Using SevenNet at the SevenNet-l3i5 level, we calculated the mean nearest-neighbour distance, formation energy and density of 7 crystals that contain zirconium. The table summarizes the results. The mean atomic mass is listed for reference. It was not computed. It is fixed by the formula.

| crystal | structure | mean nearest-neighbour distance (Å) | formation energy (eV/atom) | density (g/cm³) | mean atomic mass (u) |
|---|---|---|---|---|---|
| Zr2Hf2H7O | Cmm2 | 2.085 | -0.7486 | 8.031 | 47 |
| Zr2HfSn3O9 | Cmmm | 2.175 | -2.3345 | 6.510 | 57 |
| BaZr2SnO6 | Amm2 | 2.156 | -2.7972 | 5.789 | 53 |
| Ba3ZrHfSnO9 | Amm2 | 2.268 | -2.9442 | 6.987 | 63 |
| Zr3NbO8 | I4/mmm | 2.202 | -2.9922 | 6.080 | 41 |
| SrZrO3 | cubic perovskite | 2.273 | -3.1902 | 5.094 | 45 |
| Zr3HfO8 | Pmmm | 2.212 | -3.3240 | 7.128 | 48 |

In this set, SrZrO3 has the largest mean nearest-neighbour distance: 2.273 Å. Zr2Hf2H7O lies at the other end, with 2.085 Å. Now compare mean nearest-neighbour distance and formation energy. Crystals with a larger mean nearest-neighbour distance mostly have a lower formation energy. This is a tendency, not a strict rule. Not every pair follows the trend. For Zr2HfSn3O9 the mean nearest-neighbour distance is 2.175 Å and the formation energy is -2.3345 eV/atom. For BaZr2SnO6 they are 2.156 Å and -2.7972 eV/atom. So Zr2HfSn3O9 has the larger mean nearest-neighbour distance, but its formation energy is higher. These results say nothing about whether each crystal can be made. A few of them are known only on paper.